In the following table, 6 crystals of space group Pmm2 are compared by their volume per atom and density. These values come from calculations with PBEsol in GPAW 26.7.0. Unlike the other columns, the mean atomic mass was not calculated in the runs but simply worked out from the formula.

| crystal | volume per atom (Å³) | mean atomic mass (u) | density (g/cm³) |
|---|---|---|---|
| Al8BiAs7 | 23.9 | 59 | 4.115 |
| Ge3SnSe3S | 22.3 | 76 | 5.630 |
| Ba2LaInCu2O7 | 14.6 | 59 | 6.697 |
| Al5NiRh2 | 13.9 | 50 | 5.952 |
| Ba2ScNbO6 | 13.9 | 51 | 6.076 |
| TaNbO5 | 13.8 | 51 | 6.071 |

The volume per atom ranges from 13.8 Å³ for TaNbO5 up to 23.9 Å³ for Al8BiAs7. There is a general tendency for the volume per atom and the mean atomic mass to rise together, so a larger volume per atom usually comes with a higher mean atomic mass. Al5NiRh2 departs from this tendency: its volume per atom is larger than that of TaNbO5 (13.9 Å³ against 13.8 Å³), yet its mean atomic mass is lower (50 u against 51 u).